The following table gives the mean nearest-neighbour distance and band gap of 17 crystals of space group R3m, as calculated with PBE+D4 in CP2K 2026.2.

```
crystal     mean nearest-neighbour distance (Å)  band gap (eV)
GaTlP2                                    2.425          0.000
In2TeC                                    2.383          0.000
GaIn6As5N2                                2.416          0.000
Hg2PBr                                    2.588          0.000
In2SbAs                                   2.704          0.000
TlAuP2                                    2.447          0.000
InTe                                      2.827          0.249
BiSbS3                                    2.754          0.249
GaBAs2                                    2.179          0.269
Al4TeSeS2                                 2.441          0.316
AlGaSbP                                   2.441          0.325
Cd5Te4Se                                  2.777          0.390
Al2SbAs                                   2.517          0.517
ZnCdSe2                                   2.512          0.663
AlGa4As3P2                                2.395          0.825
MgZnTe2                                   2.684          1.202
CdZnS2                                    2.387          1.312
```

Ordering the crystals by mean nearest-neighbour distance did not bring their band gap into any evident pattern. Of the crystals in the table, InTe had the largest mean nearest-neighbour distance, at 2.827 Å, and GaBAs2 the smallest, at 2.179 Å.

PBE+D4 commonly yields band gaps smaller than the measured ones.